For 9 crystals of space group I4_1/a, the table gives the minimum direct gaps. These values come from calculations with LDA, carried out in GPAW 26.7.0. For the structures themselves we relied on a previous relaxation with r2SCAN. Unlike the other columns, the mean atomic mass needs no calculation beyond the chemical formula.

\begin{tabular}{lrr}
\hline
crystal & minimum direct gap (eV) & mean atomic mass (u) \\
\hline
CaCu2O4 & 0.66 & 33.02 \\
HfGeO4 & 4.28 & 52.52 \\
LuVO4 & 2.49 & 48.32 \\
ScVO4 & 2.35 & 26.65 \\
ZrHfO4 & 4.24 & 55.62 \\
NbO2 & 0.47 & 41.63 \\
ZnCu2O4 & 0.59 & 36.64 \\
YVO4 & 2.72 & 33.97 \\
BaWO4 & 4.47 & 64.19 \\
\hline
\end{tabular}

Of all the crystals listed, BaWO4 has the largest minimum direct gap (4.47 eV) and NbO2 the smallest (0.47 eV). On the whole, crystals with a higher mean atomic mass also have a larger minimum direct gap, though the pattern is not without exceptions. One exception is NbO2 compared with ScVO4. Although the mean atomic mass of NbO2 is higher, at 41.63 u against 26.65 u, its minimum direct gap of 0.47 eV is smaller than the 2.35 eV of ScVO4.